Table of Debye temperature, longitudinal speed of sound and Poisson's ratio for crystals that contain niobium

The table lists Debye temperature, longitudinal speed of sound and Poisson's ratio for 10 crystals that contain niobium, all calculated with PET-OMAD-S in UPET.

\begin{tabular}{lrrrr}
\hline
crystal & structure & elastic Debye temperature (K) & longitudinal speed of sound (km/s) & Poisson's ratio \\
\hline
NbW4 & I4/mmm & 324.6 & 4.8 & 0.33 \\
NbMo & P2\_1/m & 329.5 & 5.4 & 0.37 \\
NbMo3 & Cmmm & 376.9 & 5.8 & 0.34 \\
ZrNb3Si4 & Pmm2 & 406.0 & 6.1 & 0.33 \\
Ta2NbMoP4 & Pmm2 & 463.9 & 6.1 & 0.26 \\
TaNbN2 & P3m1 & 480.9 & 6.2 & 0.32 \\
Ta4NbVN6 & P-6 & 560.8 & 6.5 & 0.25 \\
Ta3Nb3PN5 & C2 & 575.0 & 6.8 & 0.25 \\
Rb2TaNbO6 & Fm-3m & 578.6 & 7.1 & 0.24 \\
Ti5NbAl2C4 & P3m1 & 692.9 & 8.0 & 0.20 \\
\hline
\end{tabular}

Range of Debye temperature: from 324.6 K for NbW4 up to 692.9 K for Ti5NbAl2C4. There is a general tendency for a higher Debye temperature to come with a higher longitudinal speed of sound. Mean Debye temperature: 390.1 K for the 3 crystals that contain molybdenum, 517.0 K for all others.